# Density, elastic constant C11, elastic constant C13 and elastic constant C33 across crystals of space group P6_3/mmc

We calculated the density, elastic constant C11, elastic constant C13 and elastic constant C33 of 11 crystals of space group P6_3/mmc with LDA, using CP2K, and collect the values below.

```
crystal	density (g/cm³)	C11 (GPa)	C13 (GPa)	C33 (GPa)
KHgSb	6.242	89.49	8.87	20.6
GaSe	5.208	102.62	10.48	33.9
CsHgSb	6.657	65.78	10.51	31.4
InSe	5.656	70.82	13.10	36.7
MoSe2	7.140	191.87	13.46	50.3
MoS2	5.233	251.99	14.87	70.8
InS	4.844	83.34	16.57	44.1
GaCuS2	4.411	106.99	51.81	316.0
YAgO2	6.051	190.27	92.99	291.5
Ni2Sn	10.032	275.16	95.35	331.6
YCuO2	5.220	204.13	105.13	307.8
```

No crystal in the table exceeds the density of Ni2Sn, and none falls below that of GaCuS2. In these data, the density does not follow the elastic constant C11 in any clear way. Among the 3 crystals that contain sulfur, the density averages 4.829 g/cm³. Outside this group the average is 6.526 g/cm³.